# Crystals of space group P4/mmm: mean nearest-neighbour distance and density

This table contains mean nearest-neighbour distance and density of 14 crystals of space group P4/mmm. The values come from SevenNet-l3i5 calculations run in SevenNet 0.13.0. The mean atomic mass follows directly from the composition and is not a calculation result.

| crystal | mean nearest-neighbour distance (Å) | mean atomic mass (u) | density (g/cm³) |
|---|---|---|---|
| Ba2SnPbSe6 | 2.866 | 107.4 | 5.67 |
| AuPd | 2.841 | 151.7 | 15.05 |
| CaZr2SnS6 | 2.690 | 53.4 | 3.58 |
| Fe2CoPt | 2.601 | 91.4 | 12.19 |
| Co2NiRu3 | 2.501 | 80.0 | 11.00 |
| MnFe6Co | 2.457 | 56.1 | 8.14 |
| Zr2CO | 2.304 | 52.6 | 6.99 |
| Ba2NbBiO6 | 2.283 | 67.3 | 6.81 |
| SrCaZr2O6 | 2.258 | 40.6 | 4.62 |
| CsHf2InO6 | 2.221 | 70.1 | 8.12 |
| ScRuBi2O6 | 2.159 | 66.0 | 8.40 |
| MgZnO2 | 2.149 | 30.4 | 5.08 |
| ScAlBi2O6 | 2.077 | 58.6 | 7.98 |
| LaSiB12 | 1.863 | 21.2 | 3.42 |

Mean nearest-neighbour distance and mean atomic mass tend to move together here. Crystals with a larger mean nearest-neighbour distance mostly show a higher mean atomic mass. Compared with CsHf2InO6, CaZr2SnS6 has a larger mean nearest-neighbour distance (2.690 Å against 2.221 Å) but a lower mean atomic mass (53.4 u against 70.1 u), contrary to the tendency. Of all entries, Ba2SnPbSe6 shows the largest mean nearest-neighbour distance (2.866 Å) and LaSiB12 the smallest (1.863 Å).